Here we turn to 13 point defects in crystals that contain niobium, whose change in volume per atom, distance to the site's neighbours and density of states near the Fermi level were calculated with PBE+D3(BJ). All calculations were made in VASP, and the table below sets out the results.

| crystal | crystal structure | defect | change in volume (%) | mean distance to neighbours (Å) | DOS within 0.4 eV of the Fermi level (states/eV per atom) |
|---|---|---|---|---|---|
| TaNbTe2Se2 | P-6m2 | Al-doped, cell of 24 atoms | 0.7 | 2.629 | 0.707 |
| NbTeSe | P-3m1 | Sb-doped, cell of 24 atoms | 0.8 | 2.783 | 0.704 |
| TaNbSe2S2 | P3m1 | 12.5% As | 0.4 | 2.554 | 0.644 |
| NbWTe2Se2 | P-6m2 | Sb-doped, cell of 24 atoms | 3.0 | 2.961 | 0.622 |
| TiNbTe2Se2 | Pm | I-doped, cell of 24 atoms | 2.5 | 2.805 | 0.575 |
| NbWSe2S2 | Pm | 25% As | −1.6 | 2.557 | 0.575 |
| HfNbS4 | P-3m1 | 25% N | −13.6 | 2.068 | 0.539 |
| NbS2 | CdI2 type | P-doped, +1% biaxial strain in the (0001) plane, cell of 27 atoms | −0.7 | 2.477 | 0.511 |
| Ta3NbS8 | C2/m | 12.5% P | −0.1 | 2.473 | 0.430 |
| NbWTeSe3 | Pm | 8.33% P | −0.5 | 2.435 | 0.416 |
| NbSn2S6 | P-3m1 | 25% In | −0.6 | 2.589 | 0.375 |
| NbW2MoSe8 | Pmm2 | Ga-doped, cell of 24 atoms | 2.1 | 2.618 | 0.333 |
| NbMo3S8 | Pmm2 | P-doped, cell of 24 atoms | −0.5 | 2.434 | 0.293 |

The change in volume per atom spans a range from −13.6 % for HfNbS4 with 25% N up to 3.0 % for Sb-doped NbWTe2Se2. On the whole, the distance to the site's neighbours is larger where the change in volume per atom is larger. This is a tendency, not a strict law. NbWTeSe3 with 8.33% P is an exception: its change in volume per atom is larger than that of NbWSe2S2 with 25% As (−0.5 % against −1.6 %), yet its distance to the site's neighbours is smaller, 2.435 Å against 2.557 Å.